For 18 crystals that contain carbon, the elastic constant C33, bulk modulus and mean nearest-neighbour distance were calculated with UPET 0.3.1 at the PET-OMat-S level. The results are given in the table.

```
crystal             C33 (GPa)  bulk modulus (GPa)  mean nearest-neighbour distance (Å)
Nb3P2C (R32)            380.9                 199                                2.450
ZrRuC (P-62m)           377.9                 229                                2.386
Zr3CN2 (I4/mmm)         466.2                 232                                2.305
Ta2NbSiC2 (I4mm)        276.4                 195                                2.280
Hf6TaC4N3 (R3m)         445.4                 250                                2.267
TiNb2CN2 (P-6m2)        687.7                 273                                2.215
ZrVC2 (P4/mmm)          508.2                 237                                2.210
Nb4V2C3N3 (P3m1)        431.9                 269                                2.156
TaC (P-62m)             607.7                 260                                2.148
Ti2CrWC4 (R-3m)         428.8                 256                                2.132
TiTaVC3 (I4mm)          574.4                 276                                2.104
TaAl2C2 (P6_3/mmc)      283.0                 159                                2.100
ZrCr3CN3 (P3m1)         658.6                 244                                2.064
Ni7CuC2 (P4/mmm)        340.3                 200                                2.013
Si4Ge3SnC8 (R3m)        420.9                 174                                1.925
Si6GeC7 (I-4m2)         366.2                 202                                1.903
SnC (R-3m)              238.2                  97                                1.896
FeAgC2O6 (R-3)           87.0                  78                                1.494
```

The extremes of the bulk modulus are given by TiTaVC3 with 276 GPa at the upper end and by FeAgC2O6 with 78 GPa at the lower end. The elastic constant C33 and the bulk modulus are found to rise together in most cases. Not every pair fits. For ZrCr3CN3 the elastic constant C33 is 658.6 GPa and the bulk modulus is 244 GPa. For Nb4V2C3N3 they are 431.9 GPa and 269 GPa. The bulk modulus of ZrCr3CN3 is lower, although its elastic constant C33 is higher. A further exception is observed for Zr3CN2 and Ti2CrWC4: the elastic constant C33 of Zr3CN2 is higher (466.2 GPa against 428.8 GPa), but its bulk modulus is lower than that of Ti2CrWC4 (232 GPa against 256 GPa). The 3 crystals that contain titanium have a mean bulk modulus of 268 GPa, while the mean for the others is 202 GPa.